The table lists the transverse speed of sound and shear modulus of 9 crystals of space group P6_222, calculated with MACE-MPA-0 in MACE. Unlike the other columns, the mean atomic mass is taken from the formula.

| crystal | transverse speed of sound (km/s) | shear modulus (GPa) | mean atomic mass (u) |
|---|---|---|---|
| MoSi2 | 5.27 | 173.84 | 50.7 |
| VSi2 | 5.63 | 148.81 | 35.7 |
| NbSi2 | 4.90 | 134.96 | 49.7 |
| TiSi2 | 5.29 | 115.91 | 34.7 |
| VGa2 | 2.49 | 43.33 | 63.5 |
| SiO2 | 3.88 | 35.80 | 20.0 |
| CaSeO4 | 3.10 | 28.37 | 30.5 |
| Mg2Pd | 2.35 | 24.66 | 51.7 |
| CaTeO4 | 2.26 | 17.20 | 38.6 |

VSi2 has the highest transverse speed of sound in the table, 5.63 km/s, and CaTeO4 the lowest transverse speed of sound, 2.26 km/s. Where the transverse speed of sound is higher, the shear modulus is usually higher too. VSi2 goes against this: its transverse speed of sound is higher than that of MoSi2 (5.63 km/s against 5.27 km/s), yet its shear modulus is lower (148.81 GPa against 173.84 GPa). Crystals that contain silicon (5 in the table) average 4.99 km/s in transverse speed of sound, the rest 2.55 km/s.